### Effective hole mass, density and volume per atom of crystals that contain selenium

For 18 crystals that contain selenium, the effective hole mass, density and volume per atom shown below come from calculations with r2SCAN+D3(BJ), run in VASP 6.6.1. No calculation was needed for the mean atomic mass, which the formula determines.

| crystal | hole mass (mₑ) | mean atomic mass (u) | density (g/cm³) | volume per atom (Å³) |
|---|---|---|---|---|
| HgSe (Pnma) | 0.6 | 140 | 8.5 | 27.39 |
| Bi2Sb4Te8Se (Cm) | 0.2 | 134 | 6.8 | 32.85 |
| Bi2TeSeS (C2/m) | 0.3 | 131 | 7.3 | 30.00 |
| W3MoTe4Se4 (Cm) | 1.2 | 123 | 8.8 | 23.26 |
| Bi2Sb4Te3Se6 (C2/m) | 0.3 | 117 | 6.6 | 29.49 |
| HfPtSe4 (P2/m) | 0.4 | 115 | 8.2 | 23.36 |
| Pt2SnSe4S2 (C2) | 0.7 | 99 | 7.2 | 22.91 |
| Sb2TeSeS (R3m) | 0.6 | 96 | 5.8 | 27.69 |
| Sb8Te5SeS6 (Pm) | 0.6 | 94 | 5.4 | 28.95 |
| W3Se2S4 (Cm) | 0.7 | 93 | 8.2 | 18.81 |
| In8Se5S3 (P3m1) | 0.3 | 88 | 5.1 | 28.43 |
| AlIn3Se4 (Cm) | 0.3 | 86 | 5.0 | 28.31 |
| Ga3InSe4 (Cm) | 0.3 | 80 | 5.2 | 25.75 |
| SnSeS (P6_3mc) | 0.8 | 77 | 5.2 | 24.53 |
| Zr2Se3S (P-3m1) | 0.6 | 75 | 5.0 | 24.89 |
| Al2Ga6TeSe7 (P3m1) | 0.3 | 72 | 4.7 | 25.28 |
| Al5In3Se8 (Cm) | 0.4 | 69 | 4.4 | 26.51 |
| Ga2SeS (P6_3mc) | 0.4 | 63 | 4.5 | 22.97 |

By and large, the higher the mean atomic mass, the higher the density. Bi2Sb4Te3Se6 and W3Se2S4 go against this tendency. Bi2Sb4Te3Se6 has the higher mean atomic mass (117 u against 93 u), yet its density is lower than that of W3Se2S4: 6.6 g/cm³ compared with 8.2 g/cm³. Although the atoms of Bi2Sb4Te3Se6 are heavier, it is the less dense of the two, because they take up more room: 29.49 Å³ per atom against 18.81 Å³ for W3Se2S4. The comparison of Bi2Sb4Te8Se with HfPtSe4 runs against the trend as well. Although Bi2Sb4Te8Se has the higher mean atomic mass (134 u versus 115 u), the density of Bi2Sb4Te8Se, at 6.8 g/cm³, is lower than the 8.2 g/cm³ found for HfPtSe4. The explanation is space. Each atom of Bi2Sb4Te8Se occupies 32.85 Å³, compared with 23.36 Å³ in HfPtSe4, and that more than offsets the greater mass of its atoms. Looking at density alone, W3MoTe4Se4 leads with 8.8 g/cm³, and Al5In3Se8 trails with 4.4 g/cm³.